This table collects 19 point defects in crystals that contain tin together with their density of states near the Fermi level and distance to the site's neighbours. The values come from calculations with PBEsol, run in VASP.

| crystal | crystal structure | defect | DOS within 0.4 eV of the Fermi level (states/eV per atom) | mean distance to neighbours (Å) |
|---|---|---|---|---|
| NaSn5 | P-42_1m | W-doped, cell of 24 atoms | 0.41 | 3.54 |
| ScSn3 | P6_3/mmc | 25% Lu | 0.54 | 3.25 |
| Ti2HgSn | Pmmm | 25% Bi | 0.82 | 3.00 |
| GeSnPb2 | R3m | 14.3% Sb | 0.23 | 2.98 |
| SrLiSn | P6_3/mmc | 8.33% In | 0.25 | 2.96 |
| Pd2Pt2GeSn | Pmmm | 25% In | 0.36 | 2.89 |
| Sn | P6_3/mmc | 12.5% Sb | 0.35 | 2.87 |
| Au3Sn2Sb4 | P-3m1 | 25% Ga | 0.38 | 2.81 |
| SiSn | R-3m | Sb-doped, cell of 28 atoms | 0.27 | 2.81 |
| InAu2SnBi2 | R3m | 12.5% As | 0.41 | 2.78 |
| AuSn | NiAs type | 12.5% Ti | 0.54 | 2.73 |
| LiMgPtSn | F-43m | Ti-doped, cell of 32 atoms | 0.26 | 2.73 |
| CdSnBiSb | R3m | 14.3% Al | 0.19 | 2.71 |
| MnAuSn | half-Heusler | 12.5% Zn | 0.32 | 2.70 |
| SiGe4Sn | P3m1 | Sb-doped, cell of 24 atoms | 0.16 | 2.64 |
| SiGe2Sn | R3m | In-doped, cell of 28 atoms | 0.13 | 2.58 |
| Si5GeSn2 | R3m | 5% Ga | 0.11 | 2.56 |
| SiGeSn2 | P3m1 | Ga-doped, cell of 32 atoms | 0.13 | 2.54 |
| Si4GeSn2C5 | Pm | In-doped, cell of 24 atoms | 0.10 | 2.34 |

The density of states near the Fermi level runs from 0.10 states/eV per atom for In-doped Si4GeSn2C5 up to 0.82 states/eV per atom for Ti2HgSn with 25% Bi. There is a tendency here: a higher density of states near the Fermi level usually goes along with a larger distance to the site's neighbours. The trend is not followed by AuSn with 12.5% Ti and GeSnPb2 with 14.3% Sb. The density of states near the Fermi level of AuSn with 12.5% Ti is higher (0.54 states/eV per atom, against 0.23 states/eV per atom for GeSnPb2 with 14.3% Sb), while the distance to the site's neighbours of AuSn with 12.5% Ti, at 2.73 Å, is smaller than the 2.98 Å of GeSnPb2 with 14.3% Sb. On average, the density of states near the Fermi level is 0.15 states/eV per atom for the 6 crystals that contain silicon and 0.39 states/eV per atom for the remaining ones.